**Crystals that contain indium: effective electron mass, minimum direct gap and effective hole mass**

Listed below are 6 crystals that contain indium together with their effective electron mass, minimum direct gap and effective hole mass, each obtained from a GAM calculation in VASP 6.6.1.

| crystal | structure | electron mass (mₑ) | minimum direct gap (eV) | hole mass (mₑ) |
|---|---|---|---|---|
| GaIn6P7 | R3 | 0.085 | 1.08 | 0.19 |
| Sc2Ga3InN6 | P-3m1 | 0.360 | 1.60 | 0.71 |
| Sc2Al3InN6 | P-3m1 | 0.463 | 1.88 | 0.64 |
| Y3Sc2InN6 | P-3m1 | 0.333 | 1.09 | 0.63 |
| InGaZnO4 | R3m | 0.189 | 1.40 | 1.27 |
| AlIn4P5 | I-4m2 | 0.117 | 1.37 | 0.24 |

The minimum direct gap ranges from 1.08 eV for GaIn6P7 up to 1.88 eV for Sc2Al3InN6. The effective electron mass and the minimum direct gap broadly rise together: entries whose effective electron mass is larger mostly have a minimum direct gap that is larger too. An exception is Y3Sc2InN6 compared with InGaZnO4: although the effective electron mass of Y3Sc2InN6 is larger (0.333 mₑ against 0.189 mₑ), its minimum direct gap is smaller (1.09 eV against 1.40 eV).